Data set: band gaps of crystals of space group P6_3mc

The table below gives calculated band gaps for 12 crystals of space group P6_3mc, obtained with LDA as implemented in GPAW 26.7.0. The crystal structures had been relaxed beforehand with r2SCAN+D3(BJ), not with the method used for these calculations. Unlike the other columns, the mean atomic mass comes straight from the composition and involves no calculation of the crystal.

```
crystal  mean atomic mass (u)  band gap (eV)
Ag2IBr                 105.64          0.875
GaInS2                  62.17          0.829
WTeSe                  130.14          0.780
PtS2                    86.40          0.752
MoSeS                   68.99          0.731
GaSe                    74.35          0.728
WAsBr                  112.89          0.599
WTeS                   114.50          0.576
MoTeS                   85.20          0.444
In2SeS                  85.17          0.421
ReTeSe                 130.93          0.000
SnTeS                   92.79          0.000
```

There is no discernible trend connecting band gap with mean atomic mass in this set.